### Computed c-axis Drude plasma energies, crystals of space group P4/mmm that contain iridium

For 19 crystals of space group P4/mmm that contain iridium, c-axis Drude plasma energies were calculated with r2SCAN, using the unnamed plane-wave code. The results are collected below. Mean atomic mass follows from the formula alone and is not a result of the calculations.

```
crystal  mean atomic mass (u)  c-axis Drude plasma energy (eV)
IrRu                   146.64                            10.05
Al2RhIr                 87.27                             4.45
TaCuIr2                157.23                             3.39
TiAgIr2                135.04                             3.49
Al2CuIr                 77.43                             6.60
TaCo2Ir                122.76                             4.76
Al2Ir                   82.06                             5.62
In2CuIr                121.35                             4.71
NiAgIr2                137.75                             5.66
NbAl2Ir                 84.77                             3.81
Pt3Ir                  194.37                             6.39
Ta2IrW                 184.49                             4.76
NbIrRu2                121.82                             7.46
CuIr                   127.88                             6.20
Ga2CuIr                 98.80                             5.57
AlGaIr2                120.29                             4.34
NbRhIr2                145.06                             5.45
NbIr                   142.56                             7.79
NiIr3                  158.84                             7.26
```

Knowing the c-axis Drude plasma energy of a crystal in this table says little about its mean atomic mass.